Band gaps of crystals of space group P-3m1

The band gaps reported here for 9 crystals of space group P-3m1 are calculated values. I obtained them with PBEsol, as implemented in FLEUR MaX-R8.1, and list them in the table. I took the crystal structures from earlier relaxations performed with r2SCAN. The mean atomic mass follows from the formula and does not depend on the calculations.

```
crystal     mean atomic mass (u)  band gap (eV)
Na2AgI3                       89           2.31
Hf3Nb2MoN6                    75           0.00
TaNb2N3                       68           0.00
AlAg                          67           0.00
SrMg2As2                      57           1.26
Ba3MgNb2O9                    51           2.83
Li2HfN2                       44           1.80
Co2RuSi6                      43           0.00
Li2SnN2                       32           2.05
```

The mean atomic mass and the band gap show no consistent relation across these crystals.